## Calculation record: minimum direct gaps of crystals of space group P-4m2

The following table holds the minimum direct gaps of 17 crystals of space group P-4m2. The values come from calculations in CP2K with rev-vdW-DF2. Unlike the other columns, the mean atomic mass comes directly from the formula.

```json
[
  {"crystal": "CdZnS2", "minimum direct gap (eV)": 1.210, "mean atomic mass (u)": 60},
  {"crystal": "Cd2TeSe", "minimum direct gap (eV)": 0.276, "mean atomic mass (u)": 108},
  {"crystal": "GeC3", "minimum direct gap (eV)": 1.485, "mean atomic mass (u)": 27},
  {"crystal": "ZrTi3O8", "minimum direct gap (eV)": 2.159, "mean atomic mass (u)": 30},
  {"crystal": "Zn2TeSe", "minimum direct gap (eV)": 0.695, "mean atomic mass (u)": 84},
  {"crystal": "CdSnS2", "minimum direct gap (eV)": 0.902, "mean atomic mass (u)": 74},
  {"crystal": "Al2AsP", "minimum direct gap (eV)": 1.511, "mean atomic mass (u)": 40},
  {"crystal": "AlInP2", "minimum direct gap (eV)": 1.512, "mean atomic mass (u)": 51},
  {"crystal": "ZnCdTe2", "minimum direct gap (eV)": 0.579, "mean atomic mass (u)": 108},
  {"crystal": "LiInTe2", "minimum direct gap (eV)": 0.731, "mean atomic mass (u)": 94},
  {"crystal": "Al2Ga2As3P", "minimum direct gap (eV)": 0.959, "mean atomic mass (u)": 56},
  {"crystal": "GaInP2", "minimum direct gap (eV)": 0.611, "mean atomic mass (u)": 62},
  {"crystal": "ZnCdSe2", "minimum direct gap (eV)": 0.562, "mean atomic mass (u)": 84},
  {"crystal": "InAlSb2", "minimum direct gap (eV)": 0.254, "mean atomic mass (u)": 96},
  {"crystal": "SnC3", "minimum direct gap (eV)": 0.599, "mean atomic mass (u)": 39},
  {"crystal": "GaAlP2", "minimum direct gap (eV)": 1.765, "mean atomic mass (u)": 40},
  {"crystal": "SiC3", "minimum direct gap (eV)": 1.994, "mean atomic mass (u)": 16}
]
```

Across the table, the mean atomic mass mostly decreases as the minimum direct gap increases. Compared with SnC3, CdZnS2 has a larger minimum direct gap (1.210 eV against 0.599 eV) but a mean atomic mass that is higher (60 u against 39 u). This pair runs against the tendency. A further exception concerns GaAlP2 and GeC3: GaAlP2 has the larger minimum direct gap (1.765 eV against 1.485 eV), yet its mean atomic mass is higher (40 u against 27 u). Splitting the table gives 3 crystals that contain selenium, with a mean minimum direct gap of 0.511 eV. The other crystals average 1.162 eV. In the table, the minimum direct gap of ZrTi3O8 (2.159 eV) is the largest, and that of InAlSb2 (0.254 eV) the smallest. Along SiC3 1.994 eV, GeC3 1.485 eV, SnC3 0.599 eV, only one element changes, each time to the next heavier member of its group, and the minimum direct gap drops with every step.